**Point defects in crystals that contain carbon and their distance to the site's neighbours and change in volume per atom**

Calculations with UPET at the PET-OMat-S level have now been completed for 18 point defects in crystals that contain carbon, and the table gives their distance to the site's neighbours and change in volume per atom.

```
crystal    crystal structure                      defect  mean distance to neighbours (Å)  change in volume (%)
LuNi2B2C              I4/mmm                      25% Fe                             2.01                 0.302
TiSi6C7                  R3m                    16.7% Al                             2.01                 2.436
Si7GeC8                 P3m1                    4.76% Ga                             2.02                 1.023
NiCO3                   R-3c  Cr-doped, cell of 40 atoms                             2.05                -0.360
Ge5C3                     Cm                    11.1% As                             2.05                 6.160
Ti3InC                 Pm-3m                    8.33% Ta                             2.18                 0.544
Nb2C               CdI2 type                     16.7% N                             2.19                -0.344
Ti2AlC              P6_3/mmc  Hf-doped, cell of 32 atoms                             2.21                 1.304
Ta2C               CdI2 type   B-doped, cell of 27 atoms                             2.23                 0.607
TiNbAlC                P-3m1                      25% Hf                             2.23                 2.311
Ta3AlC2             P6_3/mmc                       25% N                             2.23                -0.753
TaC                rock salt  Nb-doped, cell of 32 atoms                             2.26                 0.137
WSiC2                 P6_3mc                    12.5% Bi                             2.27                 4.179
SiGe2C                   R3m                    12.5% Ga                             2.28                 0.910
Sc2BC2                I4/mmm  Zr-doped, cell of 25 atoms                             2.33                 0.001
NbSiC2                  P3m1                    11.1% Bi                             2.36                 3.620
Zr3CN                    R3c                     12.5% S                             2.48                 1.789
Hf2Ti2CN3               R-3m                     16.7% P                             2.56                 6.327
```

Similar distances to the site's neighbours do not mean similar changes in volume per atom, as Nb-doped TaC and WSiC2 with 12.5% Bi show with 2.26 Å and 2.27 Å against 0.137 % and 4.179 %. No clear connection between distance to the site's neighbours and change in volume per atom appears in these results.